# Computed mean nearest-neighbour distance, electron affinity and ionisation energy of single layers that contain oxygen

Calculations with WC in SIESTA 5.4.2 supply the mean nearest-neighbour distance, electron affinity and ionisation energy of 8 single layers that contain oxygen, and the table collects the results.

```
crystal,mean nearest-neighbour distance (Å),electron affinity (eV),ionisation energy (eV)
SnO,2.2553,2.2,5.181
NiO2,1.8682,6.9,8.120
CrClO,2.0815,5.0,5.630
AlClO,2.0224,1.8,7.687
PbSeO3,1.9298,5.3,6.333
PdSeO3,1.8328,4.2,5.147
MgO,1.9988,1.2,4.615
PbO,2.3486,1.7,4.265
```

On the whole, the ionisation energy and the electron affinity rise together: where the ionisation energy is higher, the electron affinity is mostly larger too, with some exceptions. A counterexample is provided by AlClO, whose ionisation energy of 7.687 eV is higher than the 5.630 eV of CrClO, while its electron affinity (1.8 eV) is nevertheless smaller than the 5.0 eV of CrClO. Of all the crystals in the table, NiO2 has the highest ionisation energy, at 8.120 eV, whereas PbO has the lowest ionisation energy, at 4.265 eV.